**Calculated densities of crystals that contain selenium**

For 20 crystals that contain selenium, the table gives densities. The values come from rev-vdW-DF2 calculations run in Quantum ESPRESSO. Mean atomic masses come straight from the formulas, not from the calculations.

```
crystal     structure  mean atomic mass (u)  density (g/cm³)
Mo4Te7Se         P3m1                113.00            7.524
SnSeS          P6_3mc                 76.58            5.165
Pb4Te2SeS          Pm                149.38            7.804
Mo2Te2SeS       P-6m2                 93.02            6.960
WTeSe            Imm2                130.14            9.230
Ge4TeSeS2          Pm                 70.15            4.953
SnPbSe2          P4mm                120.96            7.155
PtSn3Se8        P-3m1                 98.58            6.611
TiTaSe4         P-3m1                 90.78            6.935
TaMoTe3Se       P-3m1                123.11            8.192
ZnSnSe2           R3m                 85.51            5.135
TiSnSe4         P-3m1                 80.41            5.521
Zr2HfTaSe8       P2/m                 97.80            6.718
TiReMo2Se8      P-6m2                 88.15            7.008
Zr2HfNbSe8       P2/m                 90.47            6.218
AlAuBi2Se5       P3m1                115.20            7.741
NbSnSe3S         P3m1                 80.10            5.868
GeSnSeS            Pm                 75.59            5.196
WTeSe           P-6m2                130.14            9.385
PdPtSe2S2        P2_1                 87.26            6.871
```

The density is highest for WTeSe (P-6m2) and lowest for Ge4TeSeS2, at 9.385 g/cm³ and 4.953 g/cm³ respectively. As a rule, the entries with a higher mean atomic mass are also those with a higher density. The trend does not hold for PtSn3Se8 and TiReMo2Se8. Although the mean atomic mass of PtSn3Se8 is higher (98.58 u versus 88.15 u), its density is lower (6.611 g/cm³ versus 7.008 g/cm³). The lower density of PtSn3Se8 comes entirely from the space its atoms occupy. Its volume per atom is 24.8 Å³, compared with 20.9 Å³ for TiReMo2Se8, and this more than offsets its heavier atoms.

Such calculations leave open whether all of these crystals can be made, since some exist only on paper.